The following table summarises calculated volume per atom, transverse speed of sound and density for 10 crystals that contain oxygen, obtained with PBEsol in VASP.

| crystal | structure | volume per atom (Å³) | transverse speed of sound (km/s) | density (g/cm³) |
|---|---|---|---|---|
| MgSnB2O6 | R-3 | 9.620 | 4.330 | 4.499 |
| NaLi2Rh3O6 | C2/m | 9.843 | 3.093 | 6.208 |
| CdGeO3 | R-3 | 11.409 | 2.853 | 6.784 |
| LaYAl2O6 | P-3m1 | 12.495 | 3.588 | 5.021 |
| CdO | rock salt | 13.038 | 2.450 | 8.178 |
| MgZnCdO3 | Cm | 13.194 | 2.427 | 5.246 |
| ZrGeO3 | cubic perovskite | 13.692 | 3.676 | 5.138 |
| Cd2SeO | P-4m2 | 21.111 | 1.472 | 6.289 |
| CsKTl2O2 | P-1 | 25.691 | 1.283 | 6.601 |
| Ba3SnO | Pm-3m | 31.287 | 2.182 | 5.803 |

At 4.330 km/s, the transverse speed of sound of MgSnB2O6 is highest among these crystals, and at 1.283 km/s, that of CsKTl2O2 is lowest. In these crystals, a larger volume per atom generally goes along with a lower transverse speed of sound. The trend does not hold for every pair. For ZrGeO3 the volume per atom is 13.692 Å³, larger than the 11.409 Å³ of CdGeO3, but the transverse speed of sound of ZrGeO3 is 3.676 km/s, which is higher than the 2.853 km/s found for CdGeO3.